Here I collect 16 point defects in crystals that contain aluminium together with their change in volume per atom and density of states near the Fermi level. All values come from my own PBEsol calculations in VASP 6.6.1.

```
crystal      crystal structure                      defect  change in volume (%)  DOS within 0.4 eV of the Fermi level (states/eV per atom)
TiAlCo4                  F-43m  In-doped, cell of 24 atoms                   2.2                                                       1.27
Al4NiRu                   R-3m  Cu-doped, cell of 24 atoms                  -0.5                                                       0.46
Al2Cu2Rh                   R3m                      25% Si                  -0.8                                                       0.45
Ti2AlN                P6_3/mmc                    12.5% Ga                  -0.2                                                       0.44
Nb3Al2Mo3C4              P-3m1                    11.1% Ti                  -0.4                                                       0.42
MgAl                      P2/m                    8.33% Li                  -0.9                                                       0.40
Zr4Al2CN                 P-3m1   B-doped, cell of 32 atoms                   1.0                                                       0.39
Hf5Al2C3                  R-3m                      20% Nb                  -2.7                                                       0.31
SrAl2Ga2                  C2/m                    16.7% La                  -0.8                                                       0.29
AlCu2Ag                     Pm                      25% Au                   0.2                                                       0.27
Al2CuIr                 P4/mmm                    12.5% Zn                  -0.2                                                       0.27
KNa3Al2In2               P-4m2  Tl-doped, cell of 32 atoms                   0.4                                                       0.23
TaAl3                   I4/mmm   V-doped, cell of 36 atoms                  -0.8                                                       0.21
Al10WMo                   P312  Si-doped, cell of 48 atoms                  -0.4                                                       0.20
ZrHfAl4C5                  R3m  Zn-doped, cell of 33 atoms                   0.5                                                       0.20
Al4PN3                    P3m1                     16.7% C                   1.0                                                       0.10
```

If there is a connection between density of states near the Fermi level and change in volume per atom in these crystals, the table does not show it clearly. The density of states near the Fermi level ranges from 0.10 states/eV per atom for Al4PN3 with 16.7% C up to 1.27 states/eV per atom for In-doped TiAlCo4.